# Lattice parameter b and density of states near the Fermi level calculated for crystals of space group Pm that contain phosphorus

For 9 crystals of space group Pm that contain phosphorus, the lattice parameter b and density of states near the Fermi level were computed at the LDA level with SIESTA. The results are collected in the table.

```
crystal   b (Å)  DOS within 0.2 eV of the Fermi level (states/eV per atom)
AgB3P3    4.084                                                       0.16
AuB3P3    4.020                                                       0.15
ZrHfIrP   3.725                                                       0.64
ZrHfNiP   3.558                                                       0.66
ZrHfCoP   3.556                                                       0.77
Ta3Ru3P2  3.421                                                       0.41
FeNiBP    3.183                                                       0.59
Ru3W3P2   2.947                                                       0.70
Cr3Ru3P2  2.795                                                       0.84
```

Where the lattice parameter b is larger, the density of states near the Fermi level is, as a rule, lower. Against this trend, the density of states near the Fermi level of ZrHfIrP (0.64 states/eV per atom) is higher than that of Ta3Ru3P2 (0.41 states/eV per atom), even though the lattice parameter b of ZrHfIrP (3.725 Å) is larger than that of Ta3Ru3P2 (3.421 Å). The lattice parameter b ranges from 2.795 Å for Cr3Ru3P2 to 4.084 Å for AgB3P3.